Data set of crystals that contain silver: density of states near the Fermi level and density

The table below gives density of states near the Fermi level and density for 12 crystals that contain silver, calculated with PBE+D4 using CP2K.

| crystal | DOS within 0.2 eV of the Fermi level (states/eV per atom) | density (g/cm³) |
|---|---|---|
| SrAg4SbAs (R3m) | 0.14 | 7.8 |
| Al2CuAg (Pmm2) | 0.24 | 6.4 |
| AgAu2 (P6_3/mmc) | 0.25 | 15.9 |
| CdAg2 (I4/mmm) | 0.27 | 10.1 |
| Al4Ag (I4/mmm) | 0.32 | 4.5 |
| CaAlAgAs2 (Pmmm) | 0.34 | 4.1 |
| AgSe3 (P4/mmm) | 0.43 | 6.6 |
| LiAgF3 (R3c) | 0.56 | 4.5 |
| LiAgCl3 (R3c) | 0.57 | 3.5 |
| AgSe (zinc blende) | 0.90 | 6.1 |
| Cs2RbAgF6 (Fm-3m) | 1.01 | 4.4 |
| Cs2KAgF6 (Fm-3m) | 1.05 | 4.3 |

Across the table, a higher density of states near the Fermi level tends to go with a lower density. Compare AgSe with CaAlAgAs2. Although AgSe has the higher density of states near the Fermi level (0.90 states/eV per atom, against 0.34 states/eV per atom), its density of 6.1 g/cm³ is higher than the 4.1 g/cm³ of CaAlAgAs2.

AgAu2 and SrAg4SbAs also go against the tendency. The density of states near the Fermi level of AgAu2 is 0.25 states/eV per atom and that of SrAg4SbAs is 0.14 states/eV per atom, while their densities are 15.9 g/cm³ and 7.8 g/cm³, so the density of AgAu2 is higher. Of the crystals listed, AgAu2 has the highest density (15.9 g/cm³) and LiAgCl3 the lowest (3.5 g/cm³).